## Numerical experiment: Debye temperature and volume per atom of crystals that contain germanium

GFN1-xTB calculations in tblite supplied the Debye temperature and volume per atom of the 10 crystals that contain germanium in the following table.

| crystal | elastic Debye temperature (K) | volume per atom (Å³) |
|---|---|---|
| ZrSi4GeN8 (Pm) | 519.3 | 11.97 |
| Ge7C5 (R3) | 497.9 | 14.51 |
| Si10GeSn (Cm) | 449.8 | 22.83 |
| Si5GeSn2 (Cmm2) | 328.1 | 23.62 |
| Si3Ge5Sn2 (R3m) | 293.1 | 25.12 |
| Ge4Sn (I-4m2) | 261.0 | 25.81 |
| SiGe8Sn3 (P31m) | 252.1 | 25.94 |
| SiGe6Pb (Amm2) | 248.7 | 26.04 |
| SiGeSn2 (Imm2) | 229.6 | 27.80 |
| GeSn (zinc blende) | 219.1 | 28.28 |

The Debye temperature ranges from 219.1 K for GeSn to 519.3 K for ZrSi4GeN8. The order by volume per atom is the order by Debye temperature reversed, with no exception.